Calculations with r2SCAN in GPAW 26.7.0 provide the defect formation energy and density of states near the Fermi level of 11 point defects in crystals that contain silicon, which are set out in the table below.

| crystal | crystal structure | defect | defect formation energy (eV) | DOS within 0.4 eV of the Fermi level (states/eV per atom) |
|---|---|---|---|---|
| Si7C | P-4m2 | Si-on-C antisite, cell of 32 atoms | −1.68 | 0.04 |
| Si2Ge3C | P3m1 | Si-on-Ge antisite (next to 1 C), cell of 54 atoms | −0.44 | 0.09 |
| Si5GeSnPb | Cm | Sn-on-Si antisite (site 3 of 3), cell of 32 atoms | 0.06 | 0.06 |
| Ti2Ag2SiGe | Pmn2_1 | Si-on-Ag antisite (next to 2 Ag, 3 Ge, 1 Si and 6 Ti), cell of 24 atoms | 0.24 | 0.59 |
| Si2GeC | P3m1 | H interstitial, cell of 33 atoms | 1.01 | 0.13 |
| Si5Sn | P3m1 | H interstitial, cell of 37 atoms | 1.61 | 0.17 |
| Si3C | P-4m2 | C vacancy, cell of 31 atoms | 1.62 | 0.20 |
| Ti5Nb3Si8 | Cmmm | Nb vacancy (next to 2 Nb, 8 Si and 2 Ti), cell of 31 atoms | 1.82 | 0.59 |
| Si2Ge3Sn | P3m1 | Si vacancy (site 2 of 2), cell of 23 atoms | 2.50 | 0.19 |
| TiSi | Cmmm | Si-on-Ti antisite, cell of 32 atoms | 2.63 | 0.55 |
| TaSiC2 | R3m | C-on-Si antisite, cell of 28 atoms | 4.67 | 0.35 |

Of all the crystals listed, the C-on-Si antisite in TaSiC2 shows the highest defect formation energy (4.67 eV), while the lowest defect formation energy belongs to the Si-on-C antisite in Si7C (−1.68 eV). There is a general tendency for the density of states near the Fermi level to increase along with the defect formation energy: a higher defect formation energy usually goes together with a higher density of states near the Fermi level. The comparison between the Si vacancy in Si2Ge3Sn and the Si-on-Ag antisite in Ti2Ag2SiGe does not fit this picture. The defect formation energy of the Si vacancy in Si2Ge3Sn is 2.50 eV, higher than the 0.24 eV of the Si-on-Ag antisite in Ti2Ag2SiGe, but the density of states near the Fermi level of the Si vacancy in Si2Ge3Sn is lower, at 0.19 states/eV per atom compared with 0.59 states/eV per atom.

The defect energies are those of neutral defects, with atoms exchanged with the pure elements.